### Mean nearest-neighbour distance and electron affinity for a set of films with (110) faces that contain chlorine

The table below lists the mean nearest-neighbour distance and electron affinity of 9 films with (110) faces that contain chlorine, all calculated with PBE in Quantum ESPRESSO 7.5.

```json
[
  {"crystal": "CsCl(110)", "crystal structure": "rock salt", "film": "17.5 Å", "mean nearest-neighbour distance (Å)": 3.46, "electron affinity (eV)": 1.28},
  {"crystal": "Rb2BrCl(110)", "crystal structure": "P4/mmm", "film": "11.6 Å", "mean nearest-neighbour distance (Å)": 3.45, "electron affinity (eV)": 1.52},
  {"crystal": "Cs3K2Cl5(110)", "crystal structure": "P4/mmm", "film": "11.5 Å", "mean nearest-neighbour distance (Å)": 3.37, "electron affinity (eV)": 1.15},
  {"crystal": "KCl(110)", "crystal structure": "CsCl type", "film": "10.8 Å", "mean nearest-neighbour distance (Å)": 3.28, "electron affinity (eV)": 1.36},
  {"crystal": "CsTlICl(110)", "crystal structure": "P4mm", "film": "10.6 Å", "mean nearest-neighbour distance (Å)": 3.21, "electron affinity (eV)": 2.11},
  {"crystal": "BaCl2(110)", "crystal structure": "fluorite", "film": "10.3 Å", "mean nearest-neighbour distance (Å)": 3.09, "electron affinity (eV)": 1.45},
  {"crystal": "Cs2PbCl6(110)", "crystal structure": "Fm-3m", "film": "7.7 Å", "mean nearest-neighbour distance (Å)": 2.80, "electron affinity (eV)": 5.74},
  {"crystal": "AgCl(110)", "crystal structure": "rock salt", "film": "11.9 Å", "mean nearest-neighbour distance (Å)": 2.70, "electron affinity (eV)": 4.66},
  {"crystal": "CsKSnCl6(110)", "crystal structure": "F-43m", "film": "7.4 Å", "mean nearest-neighbour distance (Å)": 2.68, "electron affinity (eV)": 4.49}
]
```

The electron affinity is largest for Cs2PbCl6(110), at 5.74 eV, and smallest for Cs3K2Cl5(110), at 1.15 eV. Broadly speaking, the electron affinity falls as the mean nearest-neighbour distance rises, though there are some exceptions. Rb2BrCl(110) and KCl(110) are a case where the tendency fails, since Rb2BrCl(110) has the larger mean nearest-neighbour distance (3.45 Å compared with 3.28 Å) but an electron affinity that is larger (1.52 eV compared with 1.36 eV).